# A table of crystals that contain niobium: densities of states near the Fermi level

Using revTPSS in VASP 6.6.1, we calculated the densities of states near the Fermi level of 16 crystals that contain niobium, and the results are collected in the table below. The crystal structures had already been relaxed with PBEsol before these calculations were made. The mean atomic mass needs no calculation of this kind, as it follows from the formula alone.

```
crystal             mean atomic mass (u)  DOS within 0.2 eV of the Fermi level (states/eV per atom)
NbO2 (P4_2/mnm)                       42                                                      0.493
NbO2 (rutile)                         42                                                      0.486
NbO2 (I4_1/amd)                       42                                                      0.242
TiNbSi4 (I4/mmm)                      42                                                      0.625
NbCrN2 (P4/mmm)                       43                                                      0.438
Ti2NbP2C (P3m1)                       44                                                      0.585
TiNb2N3 (I4/mmm)                      46                                                      0.455
Cs2NbF6 (P-3m1)                       53                                                      1.141
Sr2HfNbO6 (I4/m)                      54                                                      0.240
Ti2NbAs2C (P3m1)                      58                                                      0.643
ZrNbSi2 (Pmc2_1)                      60                                                      0.454
NbWMoSi6 (Fmm2)                       60                                                      0.281
Nb4Ge3C (P-43m)                       75                                                      0.717
NbPb2BiO6 (P4/mmm)                    81                                                      0.202
TiNbMo2 (Cmmm)                        83                                                      1.030
ScNbSn4 (I422)                       102                                                      0.703
```

Cs2NbF6 has the highest density of states near the Fermi level in the table, 1.141 states/eV per atom, and NbPb2BiO6 the lowest density of states near the Fermi level, 0.202 states/eV per atom. In this table, the mean atomic mass does not rise or fall in any consistent way with the density of states near the Fermi level. The 5 crystals that contain oxygen have a mean density of states near the Fermi level of 0.333 states/eV per atom, against 0.643 states/eV per atom for the rest.